Here 15 crystals that contain cobalt are set side by side by their maximum zone-centre phonon frequency without LO shift, longitudinal speed of sound and elastic constant C11. Every value was computed with PET-OMat-S using UPET.

| crystal | max. phonon at Γ, no LO shift (cm⁻¹) | longitudinal speed of sound (km/s) | C11 (GPa) |
|---|---|---|---|
| Co2NiIr (R-3m) | 263.0 | 5.314 | 408.5 |
| Co3C (R-3c) | 638.1 | 6.254 | 321.5 |
| Al3CoNiRu (P3m1) | 367.6 | 6.648 | 317.7 |
| FeCo4Ni3 (P3m1) | 286.5 | 5.489 | 301.0 |
| Co10NiAg (P3m1) | 290.0 | 5.473 | 299.5 |
| Al5Co4Pt (P4/mmm) | 388.5 | 6.227 | 294.9 |
| NbAlCoNi (P4mm) | 329.9 | 6.194 | 267.9 |
| Al2CoCu (I4/mmm) | 341.2 | 6.278 | 260.6 |
| MnFe6Co (P4/mmm) | 313.0 | 5.798 | 244.0 |
| MnCo2Pd2 (R3m) | 266.3 | 4.756 | 239.4 |
| Mn2Fe2Co (I4mm) | 272.7 | 5.711 | 227.2 |
| Fe2Co3Au3 (P4mm) | 230.7 | 4.061 | 201.9 |
| SrCoNO2 (P4/mmm) | 464.2 | 5.587 | 158.7 |
| Co3Pb2 (R-3m) | 205.7 | 2.970 | 115.1 |
| MnCoTe2 (P-3m1) | 173.9 | 3.424 | 88.2 |

Of all the crystals listed, Al3CoNiRu has the highest longitudinal speed of sound, namely 6.648 km/s, and Co3Pb2 the lowest, namely 2.970 km/s. In most cases, the crystals with the higher longitudinal speed of sound are also the ones with the higher maximum zone-centre phonon frequency without LO shift.

NbAlCoNi and SrCoNO2 go against the tendency: NbAlCoNi has the higher longitudinal speed of sound of the two (6.194 km/s against 5.587 km/s), while its maximum zone-centre phonon frequency without LO shift is lower (329.9 cm⁻¹ against 464.2 cm⁻¹). Co3C and NbAlCoNi are almost identical in longitudinal speed of sound, at 6.254 km/s and 6.194 km/s, yet their maximum zone-centre phonon frequency without LO shift differs clearly: 638.1 cm⁻¹ against 329.9 cm⁻¹. A mean longitudinal speed of sound of 6.337 km/s for the 4 crystals that contain aluminium stands against 4.985 km/s for all the others.